The table lists the density of states near the Fermi level, distance to the site's neighbours and change in volume per atom of 17 point defects in crystals that contain zirconium. All values were calculated with PBE in Quantum ESPRESSO.

\begin{tabular}{lrrrrr}
\hline
crystal & crystal structure & defect & DOS within 0.4 eV of the Fermi level (states/eV per atom) & mean distance to neighbours (Å) & change in volume (\%) \\
\hline
ZrTi2VC4 & Pmmm & Mn-doped, cell of 32 atoms & 0.30 & 2.142 & -0.078 \\
ZrNbCN & P4/mmm & 12.5\% V & 0.40 & 2.194 & -1.919 \\
ZrAlN2 & P-3m1 & 25\% C & 0.21 & 2.214 & 4.014 \\
ZrHfN2 & P3m1 & 25\% Ta & 0.27 & 2.238 & -1.654 \\
ZrHfCN & R3m & Ti-doped, cell of 28 atoms & 0.25 & 2.275 & -1.349 \\
Zr8C3N5 & Cmm2 & 6.25\% Nb & 0.28 & 2.288 & -0.781 \\
ZrTaC2 & P4/mmm & Mo-doped, −1.6\% biaxial strain in the (001) plane, cell of 32 atoms & 0.26 & 2.302 & -0.158 \\
ZrC & rock salt & N-doped, cell of 32 atoms & 0.16 & 2.353 & -0.414 \\
ZrTi2N3 & Immm & Bi-doped, cell of 30 atoms & 0.40 & 2.365 & 4.636 \\
ZrTaSi2 & R-3m & Mo-doped, cell of 28 atoms & 0.46 & 2.494 & -2.194 \\
Zr2Hf3C5 & R-3m & 20\% P & 0.18 & 2.645 & 7.864 \\
Zr4CN3 & R-3m & 16.7\% S & 0.33 & 2.683 & 5.708 \\
Zr3Ti2Si3 & P6\_3/mcm & Nb-doped, cell of 32 atoms & 0.64 & 3.103 & -0.917 \\
Zr3HfIn6Au6 & I-42m & 16.7\% Sn & 0.58 & 3.114 & 0.201 \\
ZrMo2 & cubic Laves & W-doped, cell of 24 atoms & 0.68 & 3.153 & -1.297 \\
ZrHf & R-3m & 6.25\% Sc & 1.49 & 3.206 & -0.011 \\
Zr6CuBi2 & P-62m & 5.56\% Hf & 0.81 & 3.220 & -0.038 \\
\hline
\end{tabular}

When the crystals are compared, a higher density of states near the Fermi level is usually matched by a larger distance to the site's neighbours. One exception is ZrNbCN with 12.5% V compared with Zr2Hf3C5 with 20% P: ZrNbCN with 12.5% V has the higher density of states near the Fermi level of the two (0.40 states/eV per atom against 0.18 states/eV per atom), yet its distance to the site's neighbours is smaller (2.194 Å against 2.645 Å). The tendency is likewise broken by Mn-doped ZrTi2VC4 and N-doped ZrC. For Mn-doped ZrTi2VC4, a density of states near the Fermi level of 0.30 states/eV per atom is obtained. For N-doped ZrC, 0.16 states/eV per atom is obtained. So Mn-doped ZrTi2VC4 has the higher density of states near the Fermi level. Its distance to the site's neighbours of 2.142 Å is still smaller than that of N-doped ZrC (2.353 Å). The density of states near the Fermi level ranges from 0.16 states/eV per atom for N-doped ZrC to 1.49 states/eV per atom for ZrHf with 6.25% Sc. A mean density of states near the Fermi level of 0.27 states/eV per atom is obtained for the 8 crystals that contain carbon. The remaining crystals give 0.62 states/eV per atom.